The band gaps of crystals that contain caesium

The following data cover 7 crystals that contain caesium. Their band gaps were calculated with PBE0@PBE, using GPAW. Each structure had first been relaxed with PBEsol. Unlike the other values, the mean atomic mass is fixed by the formula and was not calculated.

```
crystal,band gap (eV),mean atomic mass (u)
Cs2LuAgI6 (Fm-3m),3.943,131.0
Cs2SnF6 (Fm-3m),8.891,55.4
Cs4IClF2 (P4/mbm),5.851,91.5
CsRbSnF6 (P3m1),8.622,50.1
CsPbBr3 (I4/mcm),2.973,116.0
Cs3I2Br (C2/m),5.713,122.1
Cs5Br2Cl3 (Cmmm),6.844,93.1
```

The band gap ranges from 2.973 eV for CsPbBr3 to 8.891 eV for Cs2SnF6. The mean atomic masses and band gaps broadly run in opposite directions: crystals with a higher mean atomic mass mostly show a smaller band gap. The tendency does not hold for Cs2LuAgI6 and CsPbBr3. Here the crystal with the higher mean atomic mass, Cs2LuAgI6 (131.0 u against 116.0 u), has the larger band gap (3.943 eV against 2.973 eV).